This table lists the density, mean nearest-neighbour distance and formation energy of 12 crystals that contain silicon, as calculated with r2SCAN in VASP. The mean atomic mass is not a calculated result but follows from the formula.

| crystal | density (g/cm³) | mean nearest-neighbour distance (Å) | formation energy (eV/atom) | mean atomic mass (u) |
|---|---|---|---|---|
| BaHfSi3O9 (P-6c2) | 4.6 | 1.73 | -3.3703 | 38.9 |
| Y2Si2O7 (Fd-3m) | 5.2 | 1.90 | -3.4068 | 31.5 |
| TaSi4C5 (Imm2) | 5.3 | 1.90 | -0.1376 | 35.3 |
| Si4GePb2C5 (Cm) | 6.4 | 1.99 | 0.4703 | 55.0 |
| CoNi5PdIrSi8 (Pm) | 7.2 | 2.28 | -0.5040 | 54.7 |
| Co4NiSi10 (R-3m) | 5.1 | 2.29 | -0.4240 | 38.4 |
| Pd2Ir3RuSi3 (Amm2) | 12.7 | 2.39 | -0.4791 | 108.3 |
| ZrTiV2Si8 (C222) | 4.6 | 2.51 | -0.4237 | 38.8 |
| ZrV2W3Si3 (Amm2) | 10.2 | 2.52 | -0.3363 | 92.1 |
| Ta4V6SiGe (P-3m1) | 10.6 | 2.59 | -0.3259 | 94.2 |
| Hf5TiSi4 (P4/m) | 10.0 | 2.60 | -0.8366 | 105.3 |
| La2Zn6SiPb3 (P-6m2) | 8.1 | 2.82 | -0.0570 | 110.0 |

With almost equal mean atomic mass (108.3 u for Pd2Ir3RuSi3, 110.0 u for La2Zn6SiPb3), the two still differ clearly in density: 12.7 g/cm³ and 8.1 g/cm³. The table shows a tendency for a higher mean atomic mass to go along with a higher density.

Compared with TaSi4C5, BaHfSi3O9 has the higher mean atomic mass (38.9 u against 35.3 u), yet its density, at 4.6 g/cm³ against 5.3 g/cm³, is lower. Although the atoms of BaHfSi3O9 are heavier, it is the less dense of the two because they take up more room, with a volume per atom of 14.2 Å³ against 11.0 Å³ for TaSi4C5. Since density is the mean atomic mass divided by the volume per atom, this accounts for the difference.